Calculated change in volume per atom and distance to the site's neighbours of point defects in crystals that contain scandium

Below are the change in volume per atom and distance to the site's neighbours of 9 point defects in crystals that contain scandium. They were calculated, not measured. The method was SevenNet-0, and the program was SevenNet 0.13.0.

```
crystal     crystal structure                      defect  change in volume (%)  mean distance to neighbours (Å)
ScFeBi2O6                  R3                    16.7% Cl                22.209                           2.9286
ScZrAgSe4                Imma  Al-doped, cell of 28 atoms                -1.205                           2.6094
ScAlGaInS6                 R3  Zn-doped, cell of 40 atoms                -0.091                           2.4989
Ba2ScTaO6                Amm2   P-doped, cell of 30 atoms                 4.390                           2.4496
ScN                 rock salt  Ga-doped, cell of 32 atoms                -1.014                           2.2396
Sc3Al2N5                 R-3m                      25% Zn                 2.355                           2.2384
ScIn3N4                 P-43m   O-doped, cell of 32 atoms                -0.357                           2.2234
Sc3In2N5                 Immm  Ti-doped, cell of 30 atoms                -1.139                           2.1981
ScAl5N6                    R3   O-doped, cell of 24 atoms                 0.990                           2.0540
```

The distance to the site's neighbours and the change in volume per atom show no clear relation in this table. No crystal in the table exceeds the distance to the site's neighbours of ScFeBi2O6 with 16.7% Cl, which is 2.9286 Å. None falls below that of O-doped ScAl5N6, which is 2.0540 Å.